# Calculated product of resistivity and mean free path and c-axis Drude plasma energy for a set of crystals with the hcp structure

For 6 crystals with the hcp structure, the product of resistivity and mean free path and c-axis Drude plasma energy given here were obtained from calculations with LDA, performed in SIESTA 5.4.2. Structural relaxation preceded these calculations and was performed with PBEsol.

```
crystal  resistivity × mean free path (×10⁻¹⁶ Ω m²)  c-axis Drude plasma energy (eV)
Ru                                             4.55                            9.626
Li                                             9.67                            6.623
Na                                            13.91                            6.251
Os                                             5.44                            9.552
Zn                                             9.35                           10.032
Zr                                            12.37                            4.522
```

As a rule, though with some deviations, the crystals whose c-axis Drude plasma energy is higher are those whose product of resistivity and mean free path is smaller. One deviation concerns Na and Zr. The c-axis Drude plasma energy is higher for Na, at 6.251 eV against 4.522 eV, but the product of resistivity and mean free path of Na, 13.91 ×10⁻¹⁶ Ω m², is larger than that of Zr, 12.37 ×10⁻¹⁶ Ω m². The highest c-axis Drude plasma energy in the table belongs to Zn, with 10.032 eV. The lowest c-axis Drude plasma energy is that of Zr, with 4.522 eV.